Table of bulk modulus and Young's modulus for crystals of four elements

Here you find 14 crystals of four elements with their bulk modulus and Young's modulus, each calculated with PBE in GPAW 26.7.0.

| crystal | structure | bulk modulus (GPa) | Young's modulus (GPa) |
|---|---|---|---|
| In2CdTe2Se2 | C2 | 23.5 | 33.28 |
| Li4Zn3CdAs4 | P-43m | 52.8 | 89.68 |
| AlInSbP | Pmm2 | 54.8 | 75.07 |
| GaInBiAs | Pmm2 | 42.0 | 52.98 |
| MgZn2CdO4 | Pm | 111.2 | 95.36 |
| CsSnBr2Cl | P4/mmm | 20.6 | 23.84 |
| ZnSnAsP | Pmm2 | 59.0 | 86.34 |
| LiMgCdPd | F-43m | 66.5 | 63.53 |
| CaGa2GeTe | P6_3mc | 39.5 | 61.29 |
| NaLi4Ag3Se4 | P-43m | 40.7 | 40.84 |
| Mg2CdBiCl3 | P4/mmm | 39.5 | 53.95 |
| K2NbBiO6 | Fm-3m | 133.9 | 227.01 |
| ZnCdSeS | R3m | 54.0 | 57.44 |
| Li2AlBS4 | I-4 | 56.7 | 72.61 |

In general, a higher Young's modulus goes with a higher bulk modulus in this table. The tendency breaks for Li4Zn3CdAs4 and LiMgCdPd. With 89.68 GPa against 63.53 GPa, the Young's modulus of Li4Zn3CdAs4 is higher, yet its bulk modulus (52.8 GPa) is lower than that of LiMgCdPd (66.5 GPa).

The trend also fails for CaGa2GeTe and GaInBiAs. Here CaGa2GeTe reaches a higher Young's modulus than GaInBiAs does (61.29 GPa and 52.98 GPa), while the bulk modulus of CaGa2GeTe is lower than that of GaInBiAs (39.5 GPa and 42.0 GPa). The bulk modulus is highest for K2NbBiO6, at 133.9 GPa, and lowest for CsSnBr2Cl, at 20.6 GPa.

Whether all of these crystals can be made is a question these calculations do not answer. Some exist only on paper.